**Lattice parameter c and volume per atom of crystals of space group Pmma**

I run optB88-vdW calculations in CP2K 2026.2 for 9 crystals of space group Pmma, and the table shows the resulting lattice parameter c and volume per atom. Unlike the other columns, the mean atomic mass follows directly from the formula.

```
crystal  c (Å)  mean atomic mass (u)  volume per atom (Å³)
Pt2SiGe  5.073                   123                 16.02
TiPd     4.888                    77                 15.68
WMoSe4   5.801                    99                 21.58
SiSn     6.140                    73                 28.01
NbWS4    5.694                    67                 19.16
WMoS4    5.547                    68                 18.49
Pd2SiGe  5.146                    78                 15.83
SiGe     5.611                    50                 22.09
SiC      4.987                    20                 10.90
```

SiC has the smallest volume per atom, 10.90 Å³, and SiSn the largest, 28.01 Å³. On the whole, the volume per atom rises with the lattice parameter c: where the lattice parameter c is larger, the volume per atom tends to be larger too. Compare WMoSe4 with SiGe. The lattice parameter c is 5.801 Å for WMoSe4 and 5.611 Å for SiGe. The volume per atom is 21.58 Å³ and 22.09 Å³. So WMoSe4 has the larger lattice parameter c and yet the smaller volume per atom.